## Elemental crystals: Fermi velocity and density of states near the Fermi level

Below are 16 elemental crystals. For each one, the table shows the Fermi velocity and density of states near the Fermi level that come out of our PBEsol calculations in PySCF 2.15.1. The structures we start from come out of an earlier relaxation with r2SCAN, not with the method used here.

| crystal | mean Fermi velocity (×10⁵ m/s) | DOS within 0.2 eV of the Fermi level (states/eV per atom) |
|---|---|---|
| Ag (P6_3/mmc) | 13.63 | 0.277 |
| Ag (R-3m) | 13.28 | 0.278 |
| In (I4/mmm) | 15.79 | 0.409 |
| W (bcc) | 7.98 | 0.452 |
| In (hcp) | 13.47 | 0.461 |
| Sn (fcc) | 15.05 | 0.533 |
| Sn (bcc) | 15.19 | 0.574 |
| Mo (bcc) | 7.97 | 0.617 |
| Pt (I4/mmm) | 6.68 | 1.101 |
| Ta (fcc) | 5.71 | 1.207 |
| Mo (hcp) | 5.24 | 1.254 |
| Ta (hcp) | 4.77 | 1.272 |
| Mo (fcc) | 5.45 | 1.286 |
| Ta (bcc) | 5.94 | 1.353 |
| Pt (P6_3/mmc) | 3.36 | 1.767 |
| Pt (fcc) | 4.28 | 1.841 |

Pt (fcc) has the highest density of states near the Fermi level in the table, 1.841 states/eV per atom, and Ag (P6_3/mmc) has the lowest, 0.277 states/eV per atom. If we compare any two crystals, the one with the higher density of states near the Fermi level most often has the lower Fermi velocity. Sn (bcc) breaks this: its density of states near the Fermi level is 0.574 states/eV per atom against 0.278 states/eV per atom for Ag (R-3m), so it has the higher density of states near the Fermi level, yet its Fermi velocity of 15.19 ×10⁵ m/s is higher than the 13.28 ×10⁵ m/s of Ag (R-3m).